## Table of maximum atomic spin moment and distance to the site's neighbours for point defects in crystals that contain gallium

Using PBEsol as implemented in VASP, the maximum atomic spin moment and distance to the site's neighbours of 9 point defects in crystals that contain gallium were calculated. The results are shown below.

```
crystal,crystal structure,defect,max. spin moment of an atom (μB),mean distance to neighbours (Å)
BaGaBH2O3,P6_3/m,25% Ge,0.2,1.776
Mg3GaInO6,R3m,"P-doped, cell of 33 atoms",0.3,2.426
AlGaO3,R32,12.5% Zn,0.1,2.052
Al2GaN3,Cmc2_1,"C-doped, cell of 36 atoms",0.3,1.962
GaAl3N4,P-43m,12.5% C,0.3,1.952
GaFe3,Cu3Au type,12.5% Zn,2.3,2.540
GaInAs2,P-4m2,"Ti-doped, cell of 32 atoms",0.7,2.500
AlGa2In3N6,Cm,5.56% C,0.2,2.070
ZnGa2O4,spinel,"Au-doped, cell of 28 atoms",0.5,2.133
```

Among these crystals, GaFe3 with 12.5% Zn has the largest distance to the site's neighbours, at 2.540 Å, and BaGaBH2O3 with 25% Ge the smallest, at 1.776 Å. Crystals with a larger distance to the site's neighbours mostly also have a larger maximum atomic spin moment. AlGa2In3N6 with 5.56% C goes against this trend. Its distance to the site's neighbours is larger than that of GaAl3N4 with 12.5% C, 2.070 Å against 1.952 Å. Yet its maximum atomic spin moment is smaller, 0.2 μB against 0.3 μB.